Volume per atom, minimum direct gap, density and effective hole mass across a set of crystals that contain titanium

The table below lists the volume per atom, minimum direct gap, density and effective hole mass of 15 crystals that contain titanium, all calculated with r2SCAN+D3(BJ) in VASP 6.6.1.

| crystal | volume per atom (Å³) | minimum direct gap (eV) | density (g/cm³) | hole mass (mₑ) |
|---|---|---|---|---|
| TiBr4 (C2/c) | 29.2 | 2.051 | 4.2 | 0.99 |
| TiPbBr6 (P312) | 33.2 | 1.676 | 4.6 | 1.46 |
| TiPBr (P3m1) | 21.8 | 1.498 | 4.0 | 0.94 |
| ZrHfTiS6 (R3) | 21.3 | 1.267 | 4.4 | 0.69 |
| HfTiS4 (C2/c) | 20.6 | 0.851 | 4.8 | 0.65 |
| HfTiS4 (P3m1) | 21.0 | 0.781 | 4.7 | 0.70 |
| TiPt2Se4S2 (Cm) | 20.9 | 0.753 | 7.2 | 0.83 |
| Ti2Sn3Se5S5 (Cm) | 23.2 | 0.753 | 4.8 | 0.96 |
| Hf4TiSnS12 (P-1) | 21.9 | 0.724 | 5.3 | 0.76 |
| HfTiS4 (P2/m) | 20.6 | 0.716 | 4.8 | 0.64 |
| TiZnAs2S8 (C2) | 22.3 | 0.631 | 3.2 | 1.01 |
| Hf2TiSe3S3 (Cm) | 22.7 | 0.557 | 6.0 | 0.26 |
| ZrHfTi2S8 (P2/m) | 20.8 | 0.555 | 4.1 | 0.67 |
| TiSn3Se4S4 (P-3m1) | 23.7 | 0.551 | 5.0 | 0.55 |
| TiSnSe2S2 (P3m1) | 22.7 | 0.522 | 4.7 | 0.21 |

Crystals with a larger effective hole mass mostly have a larger minimum direct gap as well, although this is a tendency rather than a strict rule. Compare TiZnAs2S8 with ZrHfTiS6. Although TiZnAs2S8 has the larger effective hole mass of the two (1.01 mₑ against 0.69 mₑ), its minimum direct gap of 0.631 eV is smaller than the 1.267 eV of ZrHfTiS6. Compare also Hf4TiSnS12 with HfTiS4 (C2/c). With 0.76 mₑ against 0.65 mₑ, Hf4TiSnS12 has the larger effective hole mass, while its minimum direct gap is smaller: 0.724 eV for Hf4TiSnS12 and 0.851 eV for HfTiS4 (C2/c). The effective hole mass is largest for TiPbBr6, at 1.46 mₑ, and smallest for TiSnSe2S2, at 0.21 mₑ. Split the table into the 12 crystals that contain sulfur and the rest. The mean effective hole mass is 0.66 mₑ in the first group and 1.13 mₑ in the second.